**Computed band gap and shear modulus for crystals of space group C2**

Here are the band gap and shear modulus of 9 crystals of space group C2, as obtained from PBEsol calculations with VASP. Measured band gaps are usually larger than those calculated with PBEsol.

```json
[
  {"crystal": "Ti2GeO6", "band gap (eV)": 3.81, "shear modulus (GPa)": 12},
  {"crystal": "LiCu4BiO4", "band gap (eV)": 0.83, "shear modulus (GPa)": 20},
  {"crystal": "Cd2As3P", "band gap (eV)": 0.39, "shear modulus (GPa)": 22},
  {"crystal": "Ga4Ag2As2Se3S", "band gap (eV)": 0.00, "shear modulus (GPa)": 24},
  {"crystal": "Al2BBiO6", "band gap (eV)": 3.52, "shear modulus (GPa)": 44},
  {"crystal": "Sc2AlInSi4O14", "band gap (eV)": 4.01, "shear modulus (GPa)": 57},
  {"crystal": "Cu2B2SeS3", "band gap (eV)": 1.47, "shear modulus (GPa)": 63},
  {"crystal": "YScSi2O7", "band gap (eV)": 4.72, "shear modulus (GPa)": 64},
  {"crystal": "TaNb3P4", "band gap (eV)": 0.00, "shear modulus (GPa)": 121}
]
```

For this set, knowing the band gap tells you little about the shear modulus. Split the table into the 5 crystals that contain oxygen and the others: the mean band gap is 3.38 eV for the first group and 0.46 eV for the second.